Calculated with PBEsol in FLEUR, the densities of states near the Fermi level of 7 crystals of space group Pmma are collected in the table below. Relaxation of the structures had been done with r2SCAN in advance. No calculation is involved in the mean atomic mass, which is taken from the formula.

| crystal | DOS within 0.2 eV of the Fermi level (states/eV per atom) | mean atomic mass (u) |
|---|---|---|
| TaNbN2 | 0.2 | 75.5 |
| NbWCN | 0.2 | 75.7 |
| TaMoN2 | 0.5 | 76.2 |
| TiPd | 1.2 | 77.1 |
| NbWAsC | 0.5 | 90.9 |
| VPt | 1.0 | 123.0 |
| IrMo | 0.7 | 144.1 |

The 3 crystals that contain niobium have a mean density of states near the Fermi level of 0.3 states/eV per atom, the others one of 0.8 states/eV per atom. In most cases, the crystals whose density of states near the Fermi level is higher also have a higher mean atomic mass. Against the tendency, TiPd has a higher density of states near the Fermi level than IrMo (1.2 states/eV per atom against 0.7 states/eV per atom) and still a mean atomic mass that is lower, 77.1 u against 144.1 u.